### Computed change in volume per atom and maximum atomic spin moment for a set of magnesium-doped crystals

Table 1 gives calculated values of change in volume per atom and maximum atomic spin moment for 12 magnesium-doped crystals. The calculations used r2SCAN and were run in VASP.

| crystal | crystal structure | defect | change in volume (%) | max. spin moment of an atom (μB) |
|---|---|---|---|---|
| AlAgO2 | R-3m | Mg-doped, cell of 28 atoms | 0.9 | 0.09 |
| SrTiO3 | cubic perovskite | Mg-doped, cell of 35 atoms | 1.3 | 0.10 |
| LiO | P6_3/mmc | Mg-doped, cell of 32 atoms | 2.7 | 0.14 |
| TiO2 | I4_1/amd | Mg-doped, cell of 30 atoms | 0.8 | 0.16 |
| LaAlO3 | Cmcm | Mg-doped, cell of 30 atoms | 0.5 | 0.19 |
| AlN | wurtzite | Mg-doped, cell of 36 atoms | 1.3 | 0.19 |
| ScAlN2 | Cm | Mg-doped, cell of 24 atoms | -0.6 | 0.35 |
| LiVPO5 | Pnma | Mg-doped, cell of 32 atoms | 0.4 | 1.30 |
| TiVO3 | R3c | Mg-doped, cell of 40 atoms | -0.1 | 2.16 |
| TiCrB4 | P6/mmm | Mg-doped, cell of 24 atoms | 0.8 | 2.21 |
| NaCrSe2 | R-3m | Mg-doped, cell of 28 atoms | -1.2 | 3.29 |
| Li2NbMn3O8 | C2/m | Mg-doped, cell of 28 atoms | -1.1 | 3.63 |

Mg-doped Li2NbMn3O8 shows the largest maximum atomic spin moment in the table, with 3.63 μB. Mg-doped AlAgO2 lies at the other end, with 0.09 μB. In most cases, a larger change in volume per atom goes with a smaller maximum atomic spin moment. The trend does not hold for Mg-doped TiCrB4 relative to Mg-doped ScAlN2. The change in volume per atom is larger for Mg-doped TiCrB4 (0.8 %) than for Mg-doped ScAlN2 (-0.6 %). The maximum atomic spin moment of Mg-doped TiCrB4 (2.21 μB) is nonetheless larger than that of Mg-doped ScAlN2 (0.35 μB). The comparison of Mg-doped LiO with Mg-doped AlAgO2 gives a further counterexample. Although Mg-doped LiO has a larger change in volume per atom than Mg-doped AlAgO2 (2.7 % against 0.9 %), its maximum atomic spin moment is larger (0.14 μB against 0.09 μB). A mean maximum atomic spin moment of 0.20 μB is found for the 4 crystals that contain aluminium. The other crystals give a mean of 1.62 μB.